**Films that contain nitrogen compared by band gap and ionisation energy**

The table lists the band gap and ionisation energy of 9 films that contain nitrogen, all calculated with PBE+D3 in SIESTA 5.4.2. The structures come from an earlier relaxation with PBE.

```
crystal         crystal structure    film  band gap (eV)  ionisation energy (eV)
AlCuNCl(11-20)               P3m1   6.5 Å           1.55                     5.2
NaGeN(11-20)               P6_3mc   7.8 Å           0.82                     2.8
Mg2SiSnN4(100)                I-4   4.7 Å           0.74                     4.3
ZnGeN2(100)                Pna2_1  11.0 Å           1.11                     5.3
Si3N4(0001)                P6_3/m   5.9 Å           2.19                     6.0
AlN(11-20)               wurtzite   9.4 Å           3.04                     5.8
GaAlN2(010)                    Cm   6.3 Å           2.27                     5.8
Al2InN3(11-20)               P3m1   6.5 Å           1.28                     5.3
GaN(10-10)               wurtzite  11.2 Å           1.52                     5.5
```

The band gap and the ionisation energy mostly go up together in this table. The tendency fails for AlCuNCl(11-20) against ZnGeN2(100): the band gap of AlCuNCl(11-20) is larger (1.55 eV versus 1.11 eV), and still its ionisation energy is lower (5.2 eV versus 5.3 eV). Splitting the table, we find a mean band gap of 2.04 eV among the 4 crystals that contain aluminium and 1.28 eV among the remaining ones.